### Crystals that contain gallium: calculated volume per atom and density

Calculations with RPBE in SIESTA have given us the volume per atom and density of 11 crystals that contain gallium, which are set out in the table below. The column for mean atomic mass is derived from the formulas alone and required no calculation.

```
crystal           volume per atom (Å³)  mean atomic mass (u)  density (g/cm³)
Ga3InP4 (R3m)                    23.22                    56              4.0
AlGa3Sb4 (R3m)                   31.40                    90              4.8
GaAs (wurtzite)                  25.03                    72              4.8
GaAlP2 (R3m)                     21.50                    40              3.1
Ga3InSb4 (P-43m)                 33.24                   101              5.1
La2GaCd (Amm2)                   30.66                   115              6.2
GaCuSeS (Cc)                     22.32                    61              4.5
AlGa5Sb5As (Cm)                  30.44                    88              4.8
Al2Ga2BiAs3 (Pm)                 27.05                    78              4.8
AlGaCO (P3m1)                    12.69                    31              4.1
Al2GaAs2N (P3m1)                 19.79                    48              4.0
```

- Of all the entries, La2GaCd shows the highest density, namely 6.2 g/cm³, and GaAlP2 the lowest, namely 3.1 g/cm³.
- The table suggests that a higher mean atomic mass goes, more often than not, with a higher density.
- The comparison between Ga3InP4 and AlGaCO runs the other way. Although the mean atomic mass of Ga3InP4 is higher, at 56 u against 31 u, its density is lower, at 4.0 g/cm³ against 4.1 g/cm³.
- Dividing the mean atomic mass by the volume per atom gives the density of a crystal, and if these are in u and Å³ respectively, multiplying by 1.6605 yields the value in g/cm³.